Below you'll find elastic constant C44 and volume per atom for 9 crystals that contain vanadium. These are calculated values. I used SevenNet with SevenNet-0. The mean atomic mass isn't a calculated result. It follows from the formula.

| crystal | C44 (GPa) | volume per atom (Å³) | mean atomic mass (u) |
|---|---|---|---|
| Ta2VN3 (P-6) | 73 | 11.0 | 76 |
| VMoN2 (R-3m) | 71 | 9.5 | 44 |
| VSiGe (I4mm) | 68 | 13.7 | 51 |
| Ca2VMnO6 (P4/mmm) | 66 | 11.3 | 28 |
| V6SiSn (Pm-3) | 55 | 14.1 | 57 |
| NbVZn6 (P4/mmm) | 38 | 14.9 | 67 |
| V4AlSe8 (F-43m) | 31 | 20.9 | 66 |
| V3Sb7 (Im-3m) | 20 | 22.4 | 101 |
| V4GaTe8 (F-43m) | 14 | 27.5 | 100 |

The highest elastic constant C44 in the table belongs to Ta2VN3 (73 GPa). The lowest belongs to V4GaTe8 (14 GPa). Crystals with a higher elastic constant C44 mostly have a smaller volume per atom. It's a tendency, not a rule. It doesn't hold for every pair. Ta2VN3 has an elastic constant C44 of 73 GPa and VMoN2 one of 71 GPa. Still, the volume per atom of Ta2VN3 (11.0 Å³) is larger than that of VMoN2 (9.5 Å³).